Crystals of space group F-43m that contain gold: calculated formation energy and lattice parameter a

Calculated values of the formation energy and lattice parameter a are reported for 8 crystals of space group F-43m that contain gold. GPAW was used throughout, with r2SCAN as the method.

```
crystal   formation energy (eV/atom)  a (Å)
LiMgAuPd                       −0.51  6.352
AuHg2Bi                         0.19  7.282
LuInCuAu                       −0.54  6.701
InAuPdBi                        0.12  7.005
LiAu5                          −0.13  7.737
InAuPdSb                        0.10  6.892
Ag2AuSn                         0.00  6.742
Li2AuSn                        −0.55  6.494
```

The smallest lattice parameter a is obtained for LiMgAuPd, with 6.352 Å, and the largest for LiAu5, with 7.737 Å. On the whole, crystals with a higher formation energy are found to have a larger lattice parameter a. An exception is found for InAuPdBi and LiAu5. The formation energy of InAuPdBi is higher (0.12 eV/atom against −0.13 eV/atom), yet its lattice parameter a is smaller (7.005 Å against 7.737 Å).